The values in the table below are the Young's modulus and density of 10 crystals that contain magnesium, calculated with MACE-MPA-0 using MACE.

<table>
<tr><th>crystal</th><th>structure</th><th>Young's modulus (GPa)</th><th>density (g/cm³)</th></tr>
<tr><td>MgHfZnSiO6</td><td>R3</td><td>180.3</td><td>6.315</td></tr>
<tr><td>MgHg3S4</td><td>P3m1</td><td>39.6</td><td>6.001</td></tr>
<tr><td>MgZn5O6</td><td>P31m</td><td>110.2</td><td>5.006</td></tr>
<tr><td>LuMg2</td><td>P6_3/mmc</td><td>32.8</td><td>4.879</td></tr>
<tr><td>Mg3CdCu4O8</td><td>Pm</td><td>67.4</td><td>4.701</td></tr>
<tr><td>Mg2Co2N</td><td>P4/mmm</td><td>117.6</td><td>4.634</td></tr>
<tr><td>MgCuO2</td><td>Cm</td><td>80.5</td><td>4.143</td></tr>
<tr><td>Mg2SiSnO6</td><td>Cc</td><td>120.7</td><td>4.032</td></tr>
<tr><td>MgCu4S5</td><td>R3m</td><td>47.5</td><td>3.840</td></tr>
<tr><td>Mg4ZnS5</td><td>C2/m</td><td>112.9</td><td>3.063</td></tr>
</table>

The highest density belongs to MgHfZnSiO6 and the lowest density belongs to Mg4ZnS5, with values of 6.315 g/cm³ and 3.063 g/cm³. Sorting the table by Young's modulus does not bring the density into any recognisable order.